The table below lists the distance to the site's neighbours and change in volume per atom of 13 silicon-doped crystals, all calculated with r2SCAN in the unnamed plane-wave code.

| crystal | crystal structure | defect | mean distance to neighbours (Å) | change in volume (%) |
|---|---|---|---|---|
| Cu3PSe4 | Pmn2_1 | Si-doped, cell of 32 atoms | 2.297 | 0.123 |
| CuSbS2 | Pnma | Si-doped, cell of 32 atoms | 2.433 | -0.283 |
| Nb4C3 | R-3m | Si-doped, cell of 28 atoms | 2.417 | 3.356 |
| Al3GaO6 | Cm | Si-doped, cell of 40 atoms | 1.652 | 1.373 |
| HgP4 | P2_1/c | Si-doped, cell of 30 atoms | 2.251 | -0.489 |
| In4CuAg3Te8 | P-4 | Si-doped, cell of 32 atoms | 2.679 | -0.876 |
| Ga4In2Sb5As | Pm | Si-doped, cell of 24 atoms | 2.617 | -1.244 |
| AlInAsP | R3m | Si-doped, +3% biaxial strain in the (0001) plane, cell of 28 atoms | 2.535 | 0.378 |
| TaNbAsP | Imm2 | Si-doped, cell of 36 atoms | 2.591 | -0.189 |
| Ti6AlInC2 | P4/mmm | Si-doped, cell of 40 atoms | 2.869 | -0.601 |
| Ca3SnO | Pm-3m | Si-doped, cell of 40 atoms | 3.363 | -0.921 |
| Al5HO8 | P6_3mc | Si-doped, cell of 28 atoms | 2.023 | 2.614 |
| Al6SbAs5 | P3m1 | Si-doped, cell of 48 atoms | 2.431 | -0.402 |

There is a rough inverse trend. A larger change in volume per atom usually comes with a smaller distance to the site's neighbours. Compare Si-doped AlInAsP and Si-doped HgP4: Si-doped AlInAsP has a change in volume per atom of 0.378 % and Si-doped HgP4 one of -0.489 %, so Si-doped AlInAsP has the larger change in volume per atom. Its distance to the site's neighbours is larger, though: 2.535 Å for Si-doped AlInAsP, 2.251 Å for Si-doped HgP4.